### Crystals of space group Cmc2_1: shear modulus, Debye temperature and mean nearest-neighbour distance

I ran SevenNet-l3i5 calculations in SevenNet on 10 crystals of space group Cmc2_1, and the table below collects their shear modulus, Debye temperature and mean nearest-neighbour distance. These calculations do not show whether every one of these crystals can be made, and some exist only on paper.

<table>
<tr><th>crystal</th><th>shear modulus (GPa)</th><th>elastic Debye temperature (K)</th><th>mean nearest-neighbour distance (Å)</th></tr>
<tr><td>BaSrCdP2</td><td>21</td><td>230.1</td><td>2.87</td></tr>
<tr><td>LuTaO4</td><td>53</td><td>347.4</td><td>2.01</td></tr>
<tr><td>YTaO4</td><td>64</td><td>423.5</td><td>2.02</td></tr>
<tr><td>BaSrHgP2</td><td>19</td><td>201.0</td><td>2.83</td></tr>
<tr><td>La2SeSO2</td><td>34</td><td>295.6</td><td>2.35</td></tr>
<tr><td>Si2P2O</td><td>27</td><td>415.1</td><td>1.90</td></tr>
<tr><td>LaTaN2F2</td><td>33</td><td>288.7</td><td>2.10</td></tr>
<tr><td>La2Hf2O7</td><td>56</td><td>366.4</td><td>2.12</td></tr>
<tr><td>BaSrZnP2</td><td>19</td><td>235.2</td><td>2.75</td></tr>
<tr><td>InB2N3</td><td>78</td><td>599.9</td><td>1.67</td></tr>
</table>

The shear modulus and the Debye temperature tend to rise together in this table. Compare LuTaO4 with Si2P2O: LuTaO4 has the higher shear modulus (53 GPa versus 27 GPa), but a Debye temperature (347.4 K) that is lower than that of Si2P2O (415.1 K).

The 4 crystals that contain phosphorus have a mean shear modulus of 22 GPa. The others average 53 GPa. The series BaSrZnP2 19 GPa, BaSrCdP2 21 GPa, BaSrHgP2 19 GPa varies a single element down its group. The shear modulus shows no steady trend.